## Crystals that contain selenium and their band gaps

I calculated the band gaps of 9 crystals that contain selenium with PBEsol+D3(BJ), running VASP 6.6.1, and set out the values in the table below. The atomic positions and cell shapes are those obtained by an earlier relaxation with PBEsol. I have included the mean atomic mass for reference. It is taken from the formula, not computed.

| crystal | mean atomic mass (u) | band gap (eV) |
|---|---|---|
| Li2SeC2SN2 (Pm) | 22.1 | 4.03 |
| Ag2SeC2SN2 (Pm) | 47.4 | 1.91 |
| Zn5Se2S3 (C2) | 58.1 | 1.71 |
| LiGaSe2 (P-4m2) | 58.7 | 1.25 |
| BaSeS3 (P2_1/m) | 62.5 | 0.84 |
| Cs2SiSe3 (C2/m) | 88.5 | 2.11 |
| CdSe (wurtzite) | 95.7 | 0.54 |
| YbTlSeS (R3m) | 122.1 | 0.00 |
| InAu3Se2 (Pmma) | 143.9 | 0.00 |

There is a tendency, though not a strict one, for the mean atomic mass to decrease as the band gap increases. I note an exception in Cs2SiSe3 and Zn5Se2S3. Although Cs2SiSe3 has a larger band gap (2.11 eV) than Zn5Se2S3 (1.71 eV), its mean atomic mass of 88.5 u is higher than the 58.1 u found for Zn5Se2S3.